## Lattice parameter a and bulk modulus of crystals of the CsCl type

The following table holds calculated values. It gives the lattice parameter a and bulk modulus for 6 crystals of the CsCl type. The calculations used PBE+D3(BJ) in VASP 6.6.1. The mean atomic mass is not a result of the calculations. It follows from the formula of each crystal.

| crystal | a (Å) | mean atomic mass (u) | bulk modulus (GPa) |
|---|---|---|---|
| CsH | 3.79 | 67.0 | 13.68 |
| CsF | 3.66 | 76.0 | 27.34 |
| CsCl | 4.13 | 84.2 | 17.08 |
| CsBr | 4.31 | 106.4 | 14.68 |
| InTe | 3.80 | 121.2 | 43.89 |
| CsI | 4.57 | 129.9 | 12.03 |

In most cases, the crystal with the larger lattice parameter a also has the higher mean atomic mass. CsH and CsF go against this tendency. The lattice parameter a of CsH is larger, at 3.79 Å against 3.66 Å. Yet its mean atomic mass is lower, at 67.0 u against 76.0 u. CsH and InTe have nearly the same lattice parameter a, 3.79 Å and 3.80 Å. Their mean atomic mass differs clearly, with 67.0 u against 121.2 u. In the series CsF 3.66 Å, CsCl 4.13 Å, CsBr 4.31 Å, CsI 4.57 Å, one element is replaced by the next one down its group. The lattice parameter a increases with each step. The lattice parameter a ranges from 3.66 Å for CsF to 4.57 Å for CsI.